## Calculated band gap and ionisation energy of films that contain aluminium

Using GPAW at the r2SCAN level, the band gap and ionisation energy were obtained for 13 films that contain aluminium. They are listed below.

| crystal | crystal structure | film | band gap (eV) | ionisation energy (eV) |
|---|---|---|---|---|
| AlIn2Sb3(11-20) | P3m1 | 6.8 Å | 0.444 | 4.952 |
| AlInO3(11-20) | R3c | 5.2 Å | 2.147 | 6.611 |
| AlN(110) | zinc blende | 9.3 Å | 3.153 | 5.828 |
| Al2SbP(11-20) | R3m | 8.3 Å | 1.252 | 5.388 |
| Al2AsN(010) | Cm | 5.4 Å | 1.474 | 4.887 |
| Al2PN(11-20) | P3m1 | 3.5 Å | 3.087 | 5.976 |
| AlSiP3(001) | Pnma | 9.1 Å | 0.457 | 5.360 |
| AlIn2As2P(010) | Imm2 | 18.7 Å | 1.320 | 5.208 |
| AlInSbP(11-20) | R3m | 6.5 Å | 0.674 | 5.317 |
| Al2InSb3(11-20) | P3m1 | 6.7 Å | 0.388 | 5.069 |
| GaAlAs2(11-20) | P3m1 | 12.0 Å | 1.546 | 5.481 |
| AlB3P2N2(010) | Cm | 4.6 Å | 0.703 | 5.510 |
| Ga3AlAs4(11-20) | P3m1 | 4.0 Å | 2.156 | 5.830 |

Crystals with a larger band gap mostly have a higher ionisation energy as well. Compare Al2AsN(010) with AlSiP3(001): the band gap is 1.474 eV and 0.457 eV respectively, so Al2AsN(010) has the larger band gap, yet its ionisation energy is lower (4.887 eV against 5.360 eV).